### Crystals that contain aluminium: band gaps

For 10 crystals that contain aluminium, the band gaps listed here were obtained from calculations with MS2, carried out in GPAW. All structures used here were first relaxed with r2SCAN. Unlike the other columns, the mean atomic mass requires no calculation, being fixed by the formula.

```
crystal             band gap (eV)  mean atomic mass (u)
LuAl8Cu4 (I4/mmm)           0.000                  49.6
Al2SbP (P4/mmm)             0.000                  51.7
AlIr3 (Cu3Au type)          0.000                 150.9
AlIn2As3 (Pm)               0.673                  80.2
AlGaIn2As4 (P-42m)          0.681                  78.3
AlB2As3 (P3m1)              0.686                  45.6
AlInAsP (P3m1)              1.172                  61.9
Al2AsP (P3m1)               1.702                  40.0
AlP (wurtzite)              2.396                  29.0
AlF3 (ReO3 type)            8.254                  21.0
```

Taken as a whole, the table shows a smaller band gap for crystals whose mean atomic mass is higher. Compare AlGaIn2As4 and LuAl8Cu4: the mean atomic mass is higher for AlGaIn2As4 (78.3 u against 49.6 u), whereas the band gap of AlGaIn2As4 is larger (0.681 eV against 0.000 eV). This does not follow the tendency.